Using MACE and the MACE-MPA-0 method, we computed the elastic constant C12, shear modulus and lattice parameter a for 14 crystals of the Cu3Au type, and the table gathers them in one place.

```
crystal  C12 (GPa)  shear modulus (GPa)  a (Å)
AuSn3         64.4                  3.9   4.64
LiGa3         31.1                 14.9   4.08
La3Mg         17.3                 15.2   5.14
CaIn3         19.9                 18.1   4.73
Mg3Al         36.5                 21.9   4.38
Ti3Zn         90.5                 37.2   4.01
FeCo3        137.6                 47.1   3.56
PdMo3        216.4                 55.8   3.97
TiZn3         92.5                 62.5   3.93
ZnPt3        175.0                 65.3   3.93
HfAl3         83.2                 68.3   4.07
PtMo3        238.2                 80.3   3.97
Ni3Sn        131.5                 81.3   3.72
TiPt3        190.7                112.0   3.94
```

The shear modulus ranges from 3.9 GPa for AuSn3 up to 112.0 GPa for TiPt3. Crystals with a higher elastic constant C12 tend to have a higher shear modulus as well. The tendency does not hold everywhere. Compared with HfAl3, FeCo3 has a higher elastic constant C12 (137.6 GPa against 83.2 GPa) but a lower shear modulus (47.1 GPa against 68.3 GPa). The tendency does not hold for PdMo3 and Ni3Sn either. Here PdMo3 is the crystal with the higher elastic constant C12, 216.4 GPa as opposed to 131.5 GPa, while its shear modulus (55.8 GPa) is lower than that of Ni3Sn (81.3 GPa). Of the crystals in the table, 3 contain platinum. Their mean shear modulus is 85.9 GPa, against 38.7 GPa for the others.